Density, formation energy and mean nearest-neighbour distance for a set of crystals of space group P-3m1

Please find below the density, formation energy and mean nearest-neighbour distance of 17 crystals of space group P-3m1, which I calculated with rev-vdW-DF2 in VASP. I should add that the mean atomic mass comes from the formula, not from the calculations.

```
crystal	mean atomic mass (u)	density (g/cm³)	formation energy (eV/atom)	mean nearest-neighbour distance (Å)
Tl2HgC2	126.7	11.183	1.6549	2.4752
PdReTe4	133.8	8.800	0.0386	2.7015
Hf2TiTe6	130.0	7.547	-0.7786	2.8457
Mo2Te3Se	108.9	7.518	-0.3432	2.6720
ReSnSe4	103.5	7.401	-0.0974	2.6328
ZrWTeSe3	106.6	7.373	-0.7121	2.6610
GeBi2Sb2Se7	107.2	6.579	-0.3157	2.8637
VTeSe	85.8	6.264	-0.5011	2.5609
Ge2As2Te5	103.7	6.231	-0.0230	2.9152
Mo2TeS3	69.3	5.875	-0.7858	2.4704
WSn2S6	68.2	5.340	-0.4849	2.5304
HfSnS4	70.9	5.233	-1.1204	2.5667
Ga2Sn2S5	59.7	4.692	-0.5521	2.6174
Ga2Ge2S5	49.4	4.250	-0.5065	2.5248
AlB2N3	15.1	2.303	-0.6070	1.5950
SiH	14.5	1.496	0.0617	1.5023
MgP2H8	8.6	1.412	0.4340	1.5803
```

At 2.9152 Å, the mean nearest-neighbour distance of Ge2As2Te5 is the largest in the table. That of SiH, at 1.5023 Å, is the smallest. The mean nearest-neighbour distance and the mean atomic mass tend to rise together: crystals with a larger mean nearest-neighbour distance mostly show a higher mean atomic mass. This does not hold for ReSnSe4 and Tl2HgC2. The mean nearest-neighbour distance of ReSnSe4 is larger, at 2.6328 Å against 2.4752 Å, but its mean atomic mass is lower, at 103.5 u against 126.7 u. Another exception is Ge2As2Te5, whose mean nearest-neighbour distance of 2.9152 Å is larger than that of PdReTe4 (2.7015 Å), while its mean atomic mass (103.7 u) is nonetheless lower than the value for PdReTe4 (133.8 u). Although the mean nearest-neighbour distance of Tl2HgC2 and that of Mo2TeS3 are almost equal, at 2.4752 Å and 2.4704 Å, their mean atomic mass differs clearly: 126.7 u against 69.3 u.